Volume per atom and density of crystals of space group R-3m

Below are the volume per atom and density of 19 crystals of space group R-3m. They were calculated with EAM. The program was LAMMPS 22 Jul 2025. Unlike the other columns, the mean atomic mass does not come from the calculations. It is read off the formula.

```json
[
  {"crystal": "MgAl", "mean atomic mass (u)": 26, "volume per atom (Å³)": 19.2, "density (g/cm³)": 2.21},
  {"crystal": "Al3Ni", "mean atomic mass (u)": 35, "volume per atom (Å³)": 14.2, "density (g/cm³)": 4.10},
  {"crystal": "MgTi", "mean atomic mass (u)": 36, "volume per atom (Å³)": 19.6, "density (g/cm³)": 3.06},
  {"crystal": "Al4CoNi3", "mean atomic mass (u)": 43, "volume per atom (Å³)": 11.4, "density (g/cm³)": 6.22},
  {"crystal": "FeCu4", "mean atomic mass (u)": 62, "volume per atom (Å³)": 11.8, "density (g/cm³)": 8.71},
  {"crystal": "NiCu3", "mean atomic mass (u)": 62, "volume per atom (Å³)": 11.6, "density (g/cm³)": 8.93},
  {"crystal": "CuPd", "mean atomic mass (u)": 85, "volume per atom (Å³)": 13.5, "density (g/cm³)": 10.42},
  {"crystal": "Ni3Pt", "mean atomic mass (u)": 93, "volume per atom (Å³)": 11.8, "density (g/cm³)": 13.07},
  {"crystal": "Ta7Co6", "mean atomic mass (u)": 125, "volume per atom (Å³)": 14.6, "density (g/cm³)": 14.18},
  {"crystal": "FeAu", "mean atomic mass (u)": 126, "volume per atom (Å³)": 14.2, "density (g/cm³)": 14.83},
  {"crystal": "CoCuPt2", "mean atomic mass (u)": 128, "volume per atom (Å³)": 12.9, "density (g/cm³)": 16.53},
  {"crystal": "Pd3Pt", "mean atomic mass (u)": 129, "volume per atom (Å³)": 14.7, "density (g/cm³)": 14.54},
  {"crystal": "Ag3Au", "mean atomic mass (u)": 130, "volume per atom (Å³)": 16.9, "density (g/cm³)": 12.76},
  {"crystal": "Fe2Pt3", "mean atomic mass (u)": 139, "volume per atom (Å³)": 13.6, "density (g/cm³)": 17.07},
  {"crystal": "TiTa3", "mean atomic mass (u)": 148, "volume per atom (Å³)": 17.9, "density (g/cm³)": 13.69},
  {"crystal": "AuPd", "mean atomic mass (u)": 152, "volume per atom (Å³)": 15.8, "density (g/cm³)": 15.90},
  {"crystal": "Pt", "mean atomic mass (u)": 195, "volume per atom (Å³)": 15.1, "density (g/cm³)": 21.50},
  {"crystal": "Au5Pt3", "mean atomic mass (u)": 196, "volume per atom (Å³)": 16.2, "density (g/cm³)": 20.13},
  {"crystal": "Au4Pt", "mean atomic mass (u)": 197, "volume per atom (Å³)": 16.6, "density (g/cm³)": 19.66}
]
```

The density ranges from 2.21 g/cm³ for MgAl to 21.50 g/cm³ for Pt. In most cases, the crystal with the higher density also has the higher mean atomic mass.

CoCuPt2 and TiTa3 form an exception. CoCuPt2 has the higher density of the two, with 16.53 g/cm³ against 13.69 g/cm³. Its mean atomic mass, however, is lower, with 128 u against 148 u. TiTa3 is less dense than CoCuPt2, although its atoms are heavier. The reason is the space they occupy. The volume per atom of TiTa3 is 17.9 Å³, against 12.9 Å³ for CoCuPt2. Since density is mean atomic mass over volume per atom, this explains the difference. Ta7Co6 and Ag3Au form another exception. Ta7Co6 has the higher density, at 14.18 g/cm³ against 12.76 g/cm³. Yet its mean atomic mass is lower, at 125 u against 130 u. Ag3Au has heavier atoms than Ta7Co6. One might expect it to be denser. Yet its volume per atom is 16.9 Å³, while that of Ta7Co6 is 14.6 Å³. Because density is mean atomic mass over volume per atom, the extra room makes Ag3Au less dense. 3 crystals in the table contain aluminium. Their mean density is 4.18 g/cm³. The mean for the other crystals is 14.06 g/cm³.